Formation energy, Poisson's ratio and Debye temperature of crystals of space group Fm-3m

The values in the following table are the formation energy, Poisson's ratio and Debye temperature of 11 crystals of space group Fm-3m. I obtained them from r2SCAN calculations carried out in VASP.

| crystal | formation energy (eV/atom) | Poisson's ratio | elastic Debye temperature (K) |
|---|---|---|---|
| Rb2SnCl6 | -1.7425 | 0.269 | 172 |
| CsGaCl3 | -1.6355 | 0.286 | 195 |
| V3Mo | -0.0679 | 0.430 | 290 |
| LaMg3 | -0.1547 | 0.203 | 324 |
| Ca6SiBiN2 | -0.9819 | 0.194 | 413 |
| Ba2GaOsO6 | -2.2645 | 0.276 | 474 |
| Rb2NbBiO6 | -1.9796 | 0.210 | 544 |
| Ba2TiSnO6 | -2.9569 | 0.238 | 563 |
| Ba2TiNbO6 | -3.3334 | 0.251 | 571 |
| SrGe2PbO6 | -2.0011 | 0.229 | 591 |
| Ca2NbAlO6 | -3.2927 | 0.253 | 753 |

I see a general tendency for the Debye temperature to be lower in crystals whose formation energy is higher. LaMg3 has a higher formation energy than Rb2SnCl6 (-0.1547 eV/atom against -1.7425 eV/atom), yet its Debye temperature is higher: 324 K against 172 K.